Table of Fermi velocity, net spin moment per atom and degree of spin polarisation near the Fermi level for crystals that contain antimony

This table covers 8 crystals that contain antimony. Listed are Fermi velocity, net spin moment per atom and degree of spin polarisation near the Fermi level, calculated at the PBE level with SIESTA. Before the calculations, each structure was relaxed with PBEsol. The mean atomic mass needs no calculation. It is fixed by the formula.

| crystal | structure | mean atomic mass (u) | mean Fermi velocity (×10⁵ m/s) | net moment per atom (μB) | degree of spin polarisation (%) |
|---|---|---|---|---|---|
| MnPdSb | half-Heusler | 94.37 | 8.0 | 1.354 | 52.1 |
| MnPtSb | half-Heusler | 123.93 | 7.8 | 1.341 | 72.1 |
| MnNiSb | half-Heusler | 78.46 | 8.3 | 1.333 | 98.5 |
| MnNi2Sb | Heusler | 73.52 | 4.5 | 0.995 | 11.8 |
| FeSb | NiAs type | 88.80 | 3.1 | 0.634 | 45.6 |
| FeNiSbCl | P3m1 | 67.94 | 1.7 | 0.600 | 8.3 |
| FeNiSbBr | P3m1 | 79.05 | 1.9 | 0.545 | 61.3 |
| FeNiSbI | P3m1 | 90.80 | 2.1 | 0.400 | 52.5 |

Crystals with a larger net spin moment per atom mostly have a higher Fermi velocity as well. FeNiSbCl and FeNiSbI do not fit this pattern. Net spin moment per atom is larger for FeNiSbCl (0.600 μB against 0.400 μB), while its Fermi velocity is lower (1.7 ×10⁵ m/s against 2.1 ×10⁵ m/s). The 4 entries that contain iron have an average net spin moment per atom of 0.545 μB, compared with 1.256 μB for all other entries. Net spin moment per atom decreases steadily down the group: FeNiSbCl 0.600 μB, FeNiSbBr 0.545 μB, FeNiSbI 0.400 μB. Of all entries, MnPdSb shows the largest net spin moment per atom and FeNiSbI the smallest: 1.354 μB against 0.400 μB.